The 14 crystals of space group I-42m that contain arsenic in this table are compared by lattice parameter a, effective hole mass and maximum zone-centre phonon frequency without LO shift. The calculations used PBEsol and were run in VASP.

<table>
<tr><th>crystal</th><th>a (Å)</th><th>hole mass (mₑ)</th><th>max. phonon at Γ, no LO shift (cm⁻¹)</th></tr>
<tr><td>B4Sb2AsP</td><td>4.929</td><td>0.24</td><td>699.89</td></tr>
<tr><td>Al4SbAs3</td><td>5.806</td><td>0.21</td><td>368.47</td></tr>
<tr><td>Al4Sb2AsP</td><td>5.865</td><td>0.21</td><td>377.82</td></tr>
<tr><td>In4AsP3</td><td>5.931</td><td>0.07</td><td>325.04</td></tr>
<tr><td>Al4As3P</td><td>5.628</td><td>0.26</td><td>403.45</td></tr>
<tr><td>Al4AsP3</td><td>5.523</td><td>0.32</td><td>428.37</td></tr>
<tr><td>Ga4SbAs2P</td><td>5.722</td><td>0.08</td><td>347.10</td></tr>
<tr><td>BeAl2SiAs4</td><td>5.496</td><td>0.23</td><td>506.16</td></tr>
<tr><td>Al4SbAs2P</td><td>5.753</td><td>0.25</td><td>407.88</td></tr>
<tr><td>GaAl3As4</td><td>5.678</td><td>0.20</td><td>371.27</td></tr>
<tr><td>Al4Sb3As</td><td>6.047</td><td>0.18</td><td>346.70</td></tr>
<tr><td>B4AsP3</td><td>4.584</td><td>0.28</td><td>801.71</td></tr>
<tr><td>Ga3AlAs4</td><td>5.667</td><td>0.11</td><td>355.12</td></tr>
<tr><td>KTl2AsO4</td><td>6.702</td><td>0.41</td><td>749.80</td></tr>
</table>

With some exceptions, the crystals with larger effective hole masses are also those with higher maximum zone-centre phonon frequencies without LO shift. Al4As3P and BeAl2SiAs4 run against this tendency. Although the effective hole mass of Al4As3P is larger, 0.26 mₑ as against 0.23 mₑ, its maximum zone-centre phonon frequency without LO shift (403.45 cm⁻¹) is lower than that of BeAl2SiAs4 (506.16 cm⁻¹). Of the crystals listed, B4AsP3 has the highest maximum zone-centre phonon frequency without LO shift, 801.71 cm⁻¹, and In4AsP3 has the lowest, 325.04 cm⁻¹. Among the 9 crystals that contain aluminium, the maximum zone-centre phonon frequency without LO shift averages 396.14 cm⁻¹, and among the others it averages 584.71 cm⁻¹.